Here we compare 9 crystals of two elements. For each one the table gives the shear modulus, longitudinal speed of sound, elastic constant C44 and elastic constant C12. The values come from CHGNet 0.3.0 calculations in the chgnet package.

| crystal | shear modulus (GPa) | longitudinal speed of sound (km/s) | C44 (GPa) | C12 (GPa) |
|---|---|---|---|---|
| ThN (rock salt) | 56.16 | 4.9 | 53 | 164.73 |
| SiO2 (rutile) | 147.55 | 9.9 | 196 | 153.22 |
| Gd2O3 (R-3c) | 42.84 | 4.8 | 43 | 115.47 |
| TiC (rock salt) | 102.77 | 9.2 | 90 | 190.78 |
| AlAs (wurtzite) | 12.01 | 4.6 | 14 | 49.31 |
| Na3P (P6_3/mmc) | 8.77 | 4.8 | 6 | 28.25 |
| ZnSe (wurtzite) | 17.42 | 3.7 | 16 | 40.15 |
| SiO2 (P4_2/mnm) | 150.32 | 9.9 | 196 | 145.39 |
| Mg2Si (antifluorite) | 7.94 | 5.9 | 6 | 49.77 |

As a rule, a higher longitudinal speed of sound comes with a higher elastic constant C12. The rule is a tendency, not a law. ThN has a longitudinal speed of sound of 4.9 km/s and an elastic constant C12 of 164.73 GPa. SiO2 (P4_2/mnm) has a higher longitudinal speed of sound, 9.9 km/s. Its elastic constant C12, 145.39 GPa, is nonetheless lower. This pair goes against the trend. Group the crystals. Those that contain silicon (3 of them) average 8.6 km/s in longitudinal speed of sound. The remaining ones average 5.3 km/s.